Calculated values of density, band gap and formation energy for 10 crystals of space group C2/m that contain oxygen are given below. All runs used PBEsol in VASP 6.6.1.

| crystal | density (g/cm³) | band gap (eV) | formation energy (eV/atom) |
|---|---|---|---|
| HfV3O8 | 6.153 | 0.000 | -2.6982 |
| Ca2ZrPtO6 | 6.447 | 1.310 | -2.5227 |
| Li2CoNiO4 | 5.016 | 0.000 | -1.4803 |
| ZrSi3O8 | 4.682 | 3.008 | -2.8533 |
| BaCa3O4 | 4.294 | 2.856 | -2.8521 |
| AlRuBi2O6 | 9.148 | 0.000 | -1.4985 |
| Li2AlNiO4 | 4.167 | 0.000 | -2.0990 |
| NbCuO3 | 4.925 | 1.110 | -2.0335 |
| TaNbO5 | 6.093 | 1.800 | -2.8247 |
| Li3Al2NiO6 | 3.906 | 0.309 | -2.3395 |

Averaged over the 3 crystals that contain nickel, the band gap was 0.103 eV, against 1.441 eV for the rest. In most cases, a crystal with a larger band gap showed a lower formation energy. Against this tendency, the formation energy of NbCuO3 (-2.0335 eV/atom) was higher than that of HfV3O8 (-2.6982 eV/atom), even though NbCuO3 had the larger band gap (1.110 eV against 0.000 eV).